Here we compare effective hole mass, band gap and volume per atom for 16 crystals that contain oxygen. The values come from calculations with r2SCAN, run in VASP 6.6.1.

```
crystal	structure	hole mass (mₑ)	band gap (eV)	volume per atom (Å³)
Zn2CdO3	R3	0.394	0.6	13.262
MgCd3O4	Cmc2_1	0.614	0.9	15.068
SnCO4	P321	0.686	1.5	14.524
TaNbAg2O6	C2	1.344	1.9	15.906
Sc2SO2	I4/mmm	0.642	2.2	14.107
Y2AlCu3O6	C2/m	2.543	2.6	13.351
LaSc3Bi2O9	Cm	1.308	2.7	13.758
CaZrO3	Pnma	1.610	2.8	13.887
SrLaInO4	I4mm	0.715	3.3	15.339
YGaO3	cubic perovskite	0.819	3.3	10.985
LuScAl2O6	I-42m	1.176	3.5	9.585
HfTiO4	C2/m	3.335	3.7	13.124
HfSi2SnO8	Cm	2.120	3.8	10.092
SrGaBO4	Pnma	1.956	4.3	11.656
LaLuYAlO6	R3	2.586	4.6	13.345
Si3GeO8	P2/m	1.258	4.8	8.171
```

As a rule, a larger volume per atom goes with a smaller band gap. Some crystals may not follow it. SrLaInO4 goes against this. Its volume per atom is larger than that of Zn2CdO3, 15.339 Å³ against 13.262 Å³. Yet its band gap is larger: 3.3 eV against 0.6 eV. LaLuYAlO6 and YGaO3 also break the pattern. LaLuYAlO6 has the larger volume per atom, 13.345 Å³ against 10.985 Å³. Yet its band gap is larger: 4.6 eV against 3.3 eV.